### Results for crystals of two elements: shear modulus and bulk modulus

The table below lists the shear modulus and bulk modulus I have calculated so far for 8 crystals of two elements, using r2SCAN+rVV10 in the unnamed code.

| crystal | shear modulus (GPa) | bulk modulus (GPa) |
|---|---|---|
| SnO (Pmn2_1) | 15.15 | 21 |
| CdI2 (P6_3mc) | 9.46 | 19 |
| In2O3 (Pbcn) | 75.91 | 188 |
| TaC (NiAs type) | 191.94 | 315 |
| Co3W (Cu3Au type) | 167.17 | 303 |
| HfTe5 (Cmcm) | 12.11 | 25 |
| ZrS2 (CdI2 type) | 25.83 | 38 |
| Mg3Sc (Cu3Au type) | 14.90 | 46 |

Among these results, CdI2 has the lowest shear modulus (9.46 GPa) and TaC the highest shear modulus (191.94 GPa). As far as I can see, the bulk modulus tends to follow the shear modulus: where the shear modulus is higher, the bulk modulus is usually higher too. I note an exception in SnO compared with HfTe5: its shear modulus is higher (15.15 GPa versus 12.11 GPa), while its bulk modulus is lower (21 GPa versus 25 GPa).